Calculated values of elastic constant C13, volume per atom and elastic constant C11 across crystals of space group P3m1 that contain sulfur

The data set covers 9 crystals of space group P3m1 that contain sulfur. For each of them the elastic constant C13, volume per atom and elastic constant C11 were calculated in SevenNet with SevenNet-0, and the results are listed in the table.

```
crystal      C13 (GPa)  volume per atom (Å³)  C11 (GPa)
Hg6SeS5          34.40                27.740         63
MgHg5Se3S3       32.88                28.251         61
Mg3Cd3Se2S4      33.82                25.976         69
MnCd2NiS4        36.27                22.142         68
Mg3HgSeS3        32.05                24.853         69
Zn3Cd3Se2S4      37.78                24.327         81
Be3HgSeS3        57.79                17.270         81
Ca4As2S          20.65                36.730         40
Be3HgSe2S2       36.81                18.781         92
```

In general, the volume per atom runs against the elastic constant C13: where the elastic constant C13 is higher, the volume per atom is usually smaller. One departure from this trend is Hg6SeS5: its elastic constant C13 of 34.40 GPa is higher than that of Mg3HgSeS3 (32.05 GPa), yet its volume per atom, 27.740 Å³, is larger than the 24.853 Å³ of Mg3HgSeS3.